### The density, mean nearest-neighbour distance and band gap of crystals that contain aluminium

For 9 crystals that contain aluminium, the table gives the density, mean nearest-neighbour distance and band gap. These are calculated values, obtained with r2SCAN in VASP 6.6.1. The mean atomic mass is not a result of the calculations. It follows directly from the formula.

| crystal | density (g/cm³) | mean nearest-neighbour distance (Å) | mean atomic mass (u) | band gap (eV) |
|---|---|---|---|---|
| AlCu2Au (Heusler) | 10.62 | 2.61 | 87.76 | 0.00 |
| Al3Au (P6_3/mmc) | 6.59 | 2.59 | 69.48 | 0.00 |
| AlAg (Pm) | 6.82 | 2.76 | 67.43 | 0.00 |
| TiAl3Pt (P3m1) | 6.26 | 2.58 | 64.78 | 0.00 |
| Al2B3As5 (C2) | 4.49 | 2.17 | 46.10 | 1.25 |
| K2Al2TeSO2 (Pmm2) | 3.02 | 2.20 | 40.48 | 0.00 |
| LaAl2Cu3O6 (C2/m) | 5.47 | 1.90 | 39.96 | 2.25 |
| Al5InN6 (R3) | 4.14 | 1.91 | 27.81 | 3.52 |
| AlSi2 (R-3m) | 2.65 | 2.51 | 27.72 | 0.00 |

As a rule, the density is higher where the mean atomic mass is higher, with some exceptions. The trend does not hold for Al3Au and AlAg. With 69.48 u against 67.43 u, Al3Au has the higher mean atomic mass, and still its density, at 6.59 g/cm³, is lower than that of AlAg, at 6.82 g/cm³. Why is Al3Au less dense than AlAg when its atoms are heavier? They take up more room, 17.51 Å³ per atom against 16.43 Å³, and that explains it. The density is highest for AlCu2Au, with 10.62 g/cm³, and lowest for AlSi2, with 2.65 g/cm³.